The table lists 11 point defects in crystals that contain scandium with their maximum atomic spin moment and change in volume per atom. We calculated these values with PBEsol, using VASP 6.6.1.

| crystal | crystal structure | defect | max. spin moment of an atom (μB) | change in volume (%) |
|---|---|---|---|---|
| MgScSe2I | I-4m2 | Ti-doped, cell of 25 atoms | 0.7 | -1.04 |
| ScAlO3 | R3m | Ti-doped, cell of 35 atoms | 0.8 | -0.79 |
| ScAlBi2O6 | R-3 | Sn-doped, cell of 40 atoms | 0.3 | -0.45 |
| Sc2TaNbO8 | Immm | 4.17% N | 0.5 | 0.56 |
| YScGa4N6 | Cm | 25% Zn | 0.2 | 0.73 |
| ScInN2 | P3m1 | Cd-doped, −1% biaxial strain in the (0001) plane, cell of 36 atoms | 0.2 | 0.83 |
| ScCo2Sn | Heusler | Lu-doped, cell of 32 atoms | 0.6 | 0.87 |
| Sc2Si2O7 | Fd-3m | Cd-doped, cell of 44 atoms | 0.1 | 1.28 |
| ScGa2InO6 | R3 | Pb-doped, cell of 40 atoms | 0.2 | 1.39 |
| ScAlGa2N4 | Pm | Pb-doped, cell of 32 atoms | 0.2 | 1.98 |
| Sc3Al2N5 | C2/m | Si-doped, cell of 30 atoms | 0.2 | 6.05 |

A larger change in volume per atom usually goes with a smaller maximum atomic spin moment in this set. Si-doped Sc3Al2N5 and Cd-doped Sc2Si2O7 form an exception. Si-doped Sc3Al2N5 leads in change in volume per atom, with 6.05 % against 1.28 %. Its maximum atomic spin moment is larger nonetheless, with 0.2 μB against 0.1 μB. Averaged over the 4 crystals that contain nitrogen, the maximum atomic spin moment is 0.2 μB. The other crystals give a mean of 0.5 μB.